### Elastic constant C12 and longitudinal speed of sound for a set of crystals of four elements

The table below lists the elastic constant C12 and longitudinal speed of sound of 10 crystals of four elements, all calculated with Stillinger-Weber in LAMMPS 22 Jul 2025.

| crystal | structure | C12 (GPa) | longitudinal speed of sound (km/s) |
|---|---|---|---|
| Zn6TeSeS4 | P3m1 | 84.8 | 5.67 |
| Zn3Cd2Te2S3 | R3m | 66.0 | 4.92 |
| Zn5HgSe3S3 | P3m1 | 54.3 | 4.68 |
| ZnCd3Se3S | R3m | 36.0 | 4.37 |
| Zn3CdTe2Se2 | P3m1 | 50.3 | 4.28 |
| ZnCd4Te3S2 | R3m | 31.9 | 3.85 |
| Cd2HgSe2S | P3m1 | 35.7 | 3.85 |
| CdHg2Te2Se | P3m1 | 34.0 | 3.05 |
| ZnHg4Te4Se | I-4 | 35.2 | 2.95 |
| Hg5Te2Se2S | R3m | 37.7 | 2.95 |

Crystals with a higher elastic constant C12 tend to have a higher longitudinal speed of sound as well. An example of an exception is provided by Hg5Te2Se2S and ZnCd4Te3S2. The elastic constant C12 is higher for Hg5Te2Se2S (37.7 GPa) than for ZnCd4Te3S2 (31.9 GPa), but the longitudinal speed of sound is lower for Hg5Te2Se2S, at 2.95 km/s against 3.85 km/s. The 5 crystals that contain mercury have a mean longitudinal speed of sound of 3.50 km/s, compared with 4.62 km/s for the rest.

It should be kept in mind that such calculations say nothing about whether every one of these crystals can be synthesised. Some are known only on paper.